We calculated defect formation energy and outward shift of the neighbours for 13 tungsten vacancies with PET-MAD-S 1.6, using UPET, and put the results in the table below.

```
crystal  crystal structure                                                                defect  defect formation energy (eV)  mean outward shift of neighbours (Å)
WB4                   Immm  W vacancy, +1.5% biaxial strain in the (001) plane, cell of 39 atoms                         4.672                                 −0.07
TaWB2                 R-3m                                           W vacancy, cell of 27 atoms                         4.385                                 −0.11
V4W3                I4/mmm                            W vacancy (14-fold site), cell of 34 atoms                         3.491                                 −0.03
NbWMo                 P3m1                                           W vacancy, cell of 26 atoms                         3.152                                 −0.02
W2B                 I4/mcm                                           W vacancy, cell of 23 atoms                         2.614                                 −0.03
TaW              CsCl type                                           W vacancy, cell of 31 atoms                         2.562                                 −0.05
WSiGe                 Cmcm                                           W vacancy, cell of 35 atoms                         2.553                                 −0.03
Ir3W              P6_3/mmc                                           W vacancy, cell of 23 atoms                         1.671                                 −0.01
HfWN2                  P-6                             W vacancy (6-fold site), cell of 35 atoms                         1.604                                  0.10
PtW                 P4/mmm                                           W vacancy, cell of 31 atoms                         1.146                                 −0.02
WB2               P6_3/mmc                                           W vacancy, cell of 47 atoms                         0.768                                 −0.04
TiWN2                P-3m1                                           W vacancy, cell of 35 atoms                        −0.092                                  0.02
VW2N3                 Amm2                             W vacancy (site 1 of 2), cell of 29 atoms                        −2.407                                  0.08
```

Crystals with a higher defect formation energy mostly have a smaller outward shift of the neighbours. The W vacancy in NbWMo and the W vacancy in WB2 don't follow the trend. The defect formation energy of the W vacancy in NbWMo is 3.152 eV, that of the W vacancy in WB2 0.768 eV, yet the W vacancy in NbWMo has the larger outward shift of the neighbours: −0.02 Å against −0.04 Å.

These are neutral defects, and any atom added or removed is exchanged with its pure element.